## Mean nearest-neighbour distance and elastic constant C12 for a set of crystals of space group R3m

For 18 crystals of space group R3m, the mean nearest-neighbour distance and elastic constant C12 below were computed with PET-OMat-S using UPET 0.3.1.

```
crystal      mean nearest-neighbour distance (Å)  C12 (GPa)
MgCd4SeS4                                 2.5520       42.3
Ga5SbAs4                                  2.5058       31.9
TiNb3C2N2                                 2.1930      168.0
Li4In2CoAg                                2.6831       33.5
Ga3In4AsN6                                2.1007       76.6
TiSn3Te4S4                                2.6446       20.4
AlGa6Sb7                                  2.6911       26.5
Al3Ga4Sb7                                 2.6917       28.2
AlIn6As3P4                                2.5617       36.0
HfNbW2C3                                  2.1731      161.9
ScPb3B3                                   2.0716       53.0
Al2In5As3P4                               2.5388       37.2
LiSnTeSe                                  2.8703       27.8
Ga4InN5                                   1.9778       84.8
AlCoPt2                                   2.5478      141.9
HfFe2MoSb2                                2.4973       85.4
Ti2Al3Co3                                 2.6025       76.5
KVS2                                      2.6325       63.0
```

The mean nearest-neighbour distance is largest for LiSnTeSe, at 2.8703 Å, and smallest for Ga4InN5, at 1.9778 Å. Where the elastic constant C12 is higher, the mean nearest-neighbour distance tends to be smaller. Compare AlCoPt2 and ScPb3B3: the elastic constant C12 is 141.9 GPa against 53.0 GPa, so higher for AlCoPt2, but the mean nearest-neighbour distance of AlCoPt2, 2.5478 Å, is larger than the 2.0716 Å of ScPb3B3. Similar in elastic constant C12, at 84.8 GPa and 85.4 GPa, Ga4InN5 and HfFe2MoSb2 differ clearly in mean nearest-neighbour distance, at 1.9778 Å and 2.4973 Å.